### Calculated lattice parameter a, band gap and density of crystals of space group P2 that contain oxygen

Calculations were carried out with VASP 6.6.1 at the PBEsol level for 7 crystals of space group P2 that contain oxygen. The lattice parameter a, band gap and density obtained are listed below. Unlike the other quantities, the mean atomic mass follows from the composition alone and was not obtained from the calculations.

| crystal | a (Å) | mean atomic mass (u) | band gap (eV) | density (g/cm³) |
|---|---|---|---|---|
| LaYNb2O8 | 5.179 | 45.13 | 3.4 | 5.877 |
| MgZnW2O8 | 4.683 | 48.78 | 3.1 | 7.389 |
| MgCdW2O8 | 4.853 | 52.70 | 3.1 | 7.428 |
| ZrHfSn2O8 | 4.906 | 52.93 | 3.1 | 7.315 |
| MgHgW2O8 | 4.907 | 60.05 | 2.4 | 8.277 |
| AuBiTe2O8 | 5.205 | 65.76 | 0.9 | 7.205 |
| Hf2N2O | 5.723 | 80.20 | 2.0 | 10.873 |

Crystals with a higher mean atomic mass tend to have a smaller band gap. Hf2N2O goes against this: its mean atomic mass is higher than that of AuBiTe2O8 (80.20 u against 65.76 u), yet its band gap is larger (2.0 eV against 0.9 eV). The band gap ranges from 0.9 eV for AuBiTe2O8 to 3.4 eV for LaYNb2O8. It is known that PBEsol usually underestimates band gaps relative to measurement.